# Indium-doped crystals and their change in volume per atom and distance to the site's neighbours

We calculated the change in volume per atom and distance to the site's neighbours of 16 indium-doped crystals with r2SCAN+rVV10, using the unnamed code, and collected the results in the table.

| crystal | crystal structure | defect | change in volume (%) | mean distance to neighbours (Å) |
|---|---|---|---|---|
| Ga2SnI6 | R3 | In-doped, cell of 36 atoms | −0.48 | 3.184 |
| SnPbTeSe | R3m | In-doped, cell of 28 atoms | −2.23 | 3.104 |
| Pb6Te2Se3S | P3m1 | In-doped, cell of 36 atoms | −0.79 | 2.988 |
| Ti3Ga | P6_3/mmc | In-doped, cell of 24 atoms | 1.88 | 2.885 |
| MgAg2SnTe4 | I-42m | In-doped, cell of 40 atoms | 0.77 | 2.833 |
| CdGeAs2 | I-42d | In-doped, cell of 40 atoms | 0.96 | 2.656 |
| HgSe | zinc blende | In-doped, cell of 32 atoms | 0.88 | 2.622 |
| Hg3TeS2 | P3m1 | In-doped, cell of 24 atoms | 0.73 | 2.609 |
| SrLu2O4 | Cmcm | In-doped, cell of 28 atoms | 0.01 | 2.587 |
| AlGa7Se5S3 | P3m1 | In-doped, cell of 48 atoms | 0.84 | 2.543 |
| BP | zinc blende | In-doped, cell of 54 atoms | 3.73 | 2.305 |
| Mg3Zn2O5 | I4/mmm | In-doped, cell of 50 atoms | 2.78 | 2.175 |
| Ta2VO6 | P4_2/mnm | In-doped, cell of 36 atoms | 1.52 | 2.147 |
| SrCuO2 | P4/mmm | In-doped, cell of 32 atoms | 2.45 | 2.067 |
| Ca2NiN2 | I4/mmm | In-doped, cell of 30 atoms | 1.78 | 1.989 |
| Mg3BN3 | P6_3/mmc | In-doped, cell of 56 atoms | 2.38 | 1.920 |

- The distance to the site's neighbours ranges from 1.920 Å for In-doped Mg3BN3 up to 3.184 Å for In-doped Ga2SnI6.
- Crystals with a larger distance to the site's neighbours mostly have a smaller change in volume per atom.
- In-doped SrLu2O4 and In-doped Ti3Ga break the rule: In-doped Ti3Ga has a larger distance to the site's neighbours (2.885 Å against 2.587 Å) and still a larger change in volume per atom (1.88 % against 0.01 %).
- Likewise, In-doped BP has a larger distance to the site's neighbours than In-doped Ca2NiN2 (2.305 Å and 1.989 Å), while its change in volume per atom is larger (3.73 % and 1.78 %).
- Take the 3 crystals that contain tin. Their mean distance to the site's neighbours is 3.040 Å, against 2.423 Å for the others.